Calculated maximum atomic spin moment and gap between filled and empty levels across indium-doped crystals

For 9 indium-doped crystals, the maximum atomic spin moment and gap between filled and empty levels listed here were calculated with HSE06, using the unnamed plane-wave code.

```
crystal	crystal structure	defect	max. spin moment of an atom (μB)	gap between filled and empty levels (eV)
Sr2SnO4	Cmce	In-doped, cell of 28 atoms	0.328	0.4
MgTe	R3m	In-doped, cell of 42 atoms	0.258	0.4
ZnCu2SiS4	Pmn2_1	In-doped, cell of 32 atoms	0.261	0.6
Mg2PN3	Cmc2_1	In-doped, cell of 48 atoms	0.173	0.9
LiNbO3	R3c	In-doped, cell of 40 atoms	0.577	1.2
BaLa2PdO5	P4/mbm	In-doped, cell of 36 atoms	0.710	1.8
ZrO2	P2_1/c	In-doped, cell of 48 atoms	0.621	1.9
ScVO4	I4_1/a	In-doped, cell of 24 atoms	0.728	2.3
BiFeO3	R3c	In-doped, cell of 40 atoms	4.077	3.5
```

Where the maximum atomic spin moment is larger, the gap between filled and empty levels is usually larger too. An exception appears with In-doped Sr2SnO4 and In-doped Mg2PN3. Although In-doped Sr2SnO4 has the larger maximum atomic spin moment (0.328 μB against 0.173 μB), its gap between filled and empty levels of 0.4 eV is smaller than the 0.9 eV of In-doped Mg2PN3. Of the crystals listed, In-doped BiFeO3 has the largest maximum atomic spin moment, 4.077 μB, and In-doped Mg2PN3 the smallest, 0.173 μB.